Calculated Young's modulus and elastic constant C11 for crystals of space group P4/mmm

Let's look at 13 crystals of space group P4/mmm. We use MACE with MACE-MPA-0 to calculate their Young's modulus and elastic constant C11, and the table sums them up.

| crystal | Young's modulus (GPa) | C11 (GPa) |
|---|---|---|
| SrNbAl2O6 | 304.1 | 336.6 |
| Zr2CO | 300.4 | 401.0 |
| MnFe2Pt9 | 249.4 | 335.2 |
| La3Al2RuO9 | 221.5 | 335.1 |
| Ti5Al6Rh | 180.7 | 230.7 |
| TiAl2Rh | 147.6 | 200.2 |
| Al2NiCu | 136.8 | 182.0 |
| NbAl | 124.9 | 329.2 |
| MnAl2Ag | 118.1 | 213.4 |
| CuPbO2 | 99.6 | 189.9 |
| Mg3Mn2Ni | 88.3 | 95.3 |
| Mg2CdSnSe4 | 68.7 | 94.9 |
| SrCa2BiP | 21.4 | 62.0 |

If we compare any two crystals, the one with the higher elastic constant C11 most often has the higher Young's modulus as well. Compare NbAl with TiAl2Rh. With 329.2 GPa against 200.2 GPa, NbAl has the higher elastic constant C11, yet its Young's modulus of 124.9 GPa comes out lower than the 147.6 GPa we find for TiAl2Rh. MnAl2Ag and Al2NiCu break the pattern too: MnAl2Ag has the higher elastic constant C11 (213.4 GPa against 182.0 GPa), yet its Young's modulus is lower, 118.1 GPa against 136.8 GPa.